**Computed Young's modulus and minimum optical phonon frequency across crystals of space group F-43m**

Below are 18 crystals of space group F-43m with their Young's modulus and minimum optical phonon frequency, each calculated in VASP 6.6.1 using PBEsol.

```
crystal     Young's modulus (GPa)  min. optical phonon at Γ (cm⁻¹)
CsNaGeBr6                   14.39                              -30
LiCdAuSn                    31.10                               89
NaNdMgHg                    32.23                               69
WTeS                        39.02                               55
Li2MgCd                     42.70                              161
LiMgAgSn                    52.81                              115
LiMgPdSb                    72.62                              100
LiCdPdSn                    78.75                              122
MgZrTlIr                    96.99                              118
ReTeS                      116.39                               85
ZnIn4CdO8                  135.74                               77
MnCoRhGe                   213.71                              205
TiTaW2                     218.89                              147
TaRhWMo                    226.46                              113
Mg4TiSiO8                  239.04                              185
CaLaTiAlO6                 298.37                             -180
NbCo4Mo                    316.62                              -78
HfSi4GeN8                  363.04                              184
```

Knowing the Young's modulus of a crystal here says little about its minimum optical phonon frequency.

The table lists imaginary frequencies as negative numbers. Where one appears, the structure is not stable in this form.